For 11 films with (11-20) faces, we calculated the band gap, ionisation energy and electron affinity with PBE0@PBE, using GPAW 26.7.0. The results are collected in the following table. The structures used here come from an earlier relaxation with PBEsol.

| crystal | crystal structure | film | band gap (eV) | ionisation energy (eV) | electron affinity (eV) |
|---|---|---|---|---|---|
| LaYO3(11-20) | P3m1 | 5.7 Å | 4.582 | 5.405 | 0.824 |
| CsRb2K3Br6(11-20) | – | 7 Å, Rb at the surface | 5.736 | 6.917 | 1.181 |
| Ca2BrCl3(11-20) | P-6m2 | 9.4 Å | 6.101 | 7.425 | 1.324 |
| Zn3SeS2(11-20) | P3m1 | 7.7 Å | 4.143 | 7.078 | 2.936 |
| In2AsP(11-20) | P3m1 | 4.2 Å | 3.193 | 6.166 | 2.974 |
| AlGaSbP(11-20) | R3m | 4.1 Å | 3.006 | 6.071 | 3.066 |
| AlGa2N3(11-20) | P3m1 | 7.9 Å | 3.708 | 6.901 | 3.193 |
| CdS(11-20) | wurtzite | 8.3 Å | 3.526 | 7.159 | 3.633 |
| Al2GaAs2P(11-20) | P3m1 | 7.9 Å | 2.440 | 6.113 | 3.673 |
| InAlN2(11-20) | P3m1 | 6.6 Å | 2.873 | 6.577 | 3.705 |
| GeTe(11-20) | – | 10 Å, Ge at the surface | 1.462 | 5.207 | 3.744 |

The band gap is largest for Ca2BrCl3(11-20) (6.101 eV) and smallest for GeTe(11-20) (1.462 eV). Crystals with a larger band gap mostly have a smaller electron affinity. This does not hold for Ca2BrCl3(11-20) and LaYO3(11-20). The band gap of Ca2BrCl3(11-20) is larger (6.101 eV against 4.582 eV), but its electron affinity of 1.324 eV is larger than the 0.824 eV of LaYO3(11-20).